We use LAMMPS to calculate, with rigid-ion Morse, the surface energy and mean nearest-neighbour distance of 8 films with (100) faces that contain oxygen. The table collects the results.

| crystal | crystal structure | film | surface energy (J/m²) | mean nearest-neighbour distance (Å) |
|---|---|---|---|---|
| BaSrTiO4(100) | I4mm | 3.9 Å | 1.0 | 2.120 |
| Mg4ZnO5(100) | C2/m | 12.9 Å | 2.9 | 2.020 |
| SrCaTi2O6(100) | I-42m | 5.5 Å | 1.3 | 1.969 |
| MgO(100) | P4_2/mnm | 5.6 Å | 0.9 | 1.879 |
| GeO2(100) | rutile | 6.6 Å | 2.1 | 1.799 |
| TiSiO4(100) | Cmmm | 12.6 Å | 1.9 | 1.789 |
| SiGeO4(100) | Cmmm | 12.1 Å | 2.0 | 1.768 |
| Al2O3(100) | C2/m | 11.6 Å | 1.7 | 1.746 |

Of all entries, BaSrTiO4(100) shows the largest mean nearest-neighbour distance (2.120 Å), while Al2O3(100) shows the smallest mean nearest-neighbour distance (1.746 Å). Here the mean nearest-neighbour distance gives no clear guide to the surface energy.